**Computed values of lattice parameter c, shear modulus, maximum zone-centre phonon frequency without LO shift and Debye temperature for crystals of space group I-42d that contain sulfur**

In the table that follows, 6 crystals of space group I-42d that contain sulfur are listed together with their lattice parameter c, shear modulus, maximum zone-centre phonon frequency without LO shift and Debye temperature, as calculated with PET-MAD-S 1.6 in UPET 0.3.1.

| crystal | c (Å) | shear modulus (GPa) | max. phonon at Γ, no LO shift (cm⁻¹) | elastic Debye temperature (K) |
|---|---|---|---|---|
| YCuS2 | 12.01 | 7.97 | 319.8 | 170.2 |
| GaCuS2 | 10.52 | 33.23 | 347.0 | 345.5 |
| AgGaS2 | 10.34 | 19.78 | 345.4 | 248.1 |
| LiGaS2 | 10.33 | 23.54 | 377.4 | 347.0 |
| NaInS2 | 10.12 | 9.23 | 334.9 | 192.3 |
| NaGaS2 | 9.08 | 10.55 | 371.4 | 227.3 |

In general, a higher shear modulus is accompanied by a higher Debye temperature, although the relation is not strict. Comparison of GaCuS2 with LiGaS2 shows a departure from this pattern. The shear modulus of GaCuS2 is higher (33.23 GPa compared with 23.54 GPa), whereas its Debye temperature is lower (345.5 K compared with 347.0 K). At one end of the range lies GaCuS2, with a shear modulus of 33.23 GPa, and at the other end lies YCuS2, with a shear modulus of 7.97 GPa.